## Calculated formation energy and bulk modulus for crystals that contain barium

The table lists the formation energy and bulk modulus of 10 crystals that contain barium, calculated with PBEsol in VASP.

```
crystal     structure  formation energy (eV/atom)  bulk modulus (GPa)
BaZr2PbO6        Amm2                       -2.98              141.59
BaMg2BiAs        C2/m                       -0.78               41.17
BaBi3      Cu3Au type                       -0.54               45.78
BaSrHN             Cm                       -0.65               38.01
BaTe2S        P-42_1m                       -0.86               29.46
Ba2ZrNbO6      P4/mmm                       -3.17              173.08
BaMgS2           R-3m                       -1.66               57.50
Ba4S3O          Pm-3m                       -2.13               50.00
BaMg2P2         P-3m1                       -0.96               54.97
BaTiS3           P3m1                       -1.39               66.83
```

At -0.54 eV/atom, the formation energy of BaBi3 is the highest in the table. That of Ba2ZrNbO6, at -3.17 eV/atom, is the lowest. The bulk modulus mostly falls as the formation energy rises across the table. Compared with BaTe2S, BaBi3 has the higher formation energy (-0.54 eV/atom against -0.86 eV/atom) and still the higher bulk modulus (45.78 GPa against 29.46 GPa). Likewise, BaTiS3 does not follow the tendency relative to Ba4S3O. Its formation energy is higher (-1.39 eV/atom against -2.13 eV/atom), and its bulk modulus is nevertheless higher (66.83 GPa against 50.00 GPa). A mean formation energy of -2.76 eV/atom holds for the 3 crystals that contain oxygen, and one of -0.98 eV/atom for the others.